**Films with (11-20) faces, with calculated electron affinity, surface energy, ionisation energy and band gap**

Calculations with PBE in GPAW gave the electron affinity, surface energy, ionisation energy and band gap shown here. The table contains 15 films with (11-20) faces.

```
crystal           crystal structure   film  electron affinity (eV)  surface energy (J/m²)  ionisation energy (eV)  band gap (eV)
Al2InSb3(11-20)                P3m1  6.7 Å                     4.6                    0.5                    4.83          0.183
Cd2SeS(11-20)                  R-3m  8.0 Å                     4.9                    0.4                    5.18          0.256
YInN2(11-20)                   R-3m  3.4 Å                     3.4                    1.4                    3.85          0.399
BaCd2BiSb(11-20)               P3m1  9.9 Å                     3.3                    0.3                    3.72          0.434
Sn2SbCl(11-20)                 R-3m  4.5 Å                     3.9                    0.2                    4.40          0.478
In3SbAsP(11-20)                P3m1  6.6 Å                     4.4                    0.4                    4.92          0.551
Li2Zn2AsP(11-20)                R3m  6.2 Å                     3.5                    0.5                    4.21          0.746
GaBSb2(11-20)                   R3m  4.1 Å                     4.1                    0.3                    5.02          0.907
KIn2AgSe2(11-20)              P-3m1  4.1 Å                     3.4                    0.2                    4.30          0.927
Al3AsP2(11-20)                 P3m1  9.9 Å                     4.6                    0.8                    5.55          0.938
BaAg2S2(11-20)                P-3m1  4.4 Å                     2.7                    0.3                    3.92          1.249
YAlN2(11-20)                    R3m  3.4 Å                     2.0                    0.8                    3.27          1.280
GaInAsP(11-20)                 P3m1  8.3 Å                     3.7                    0.5                    5.19          1.452
ZnCd2S3(11-20)                 P3m1  8.1 Å                     4.2                    0.3                    6.04          1.834
MgSiN2(11-20)                  P3m1  6.2 Å                     3.1                    0.9                    4.97          1.864
```

The ionisation energy and the electron affinity tend to rise together. Where the ionisation energy is higher, the electron affinity is mostly larger too. GaInAsP(11-20) and Al2InSb3(11-20) form an exception. The ionisation energy of GaInAsP(11-20) is 5.19 eV, against 4.83 eV for Al2InSb3(11-20). The electron affinity of GaInAsP(11-20) is 3.7 eV, which is smaller than the 4.6 eV of Al2InSb3(11-20).

The largest value of the electron affinity is 4.9 eV, for Cd2SeS(11-20). The smallest is 2.0 eV, for YAlN2(11-20). The ionisation energy is almost equal for Cd2SeS(11-20) (5.18 eV) and GaInAsP(11-20) (5.19 eV). The electron affinity is 4.9 eV for Cd2SeS(11-20) and 3.7 eV for GaInAsP(11-20).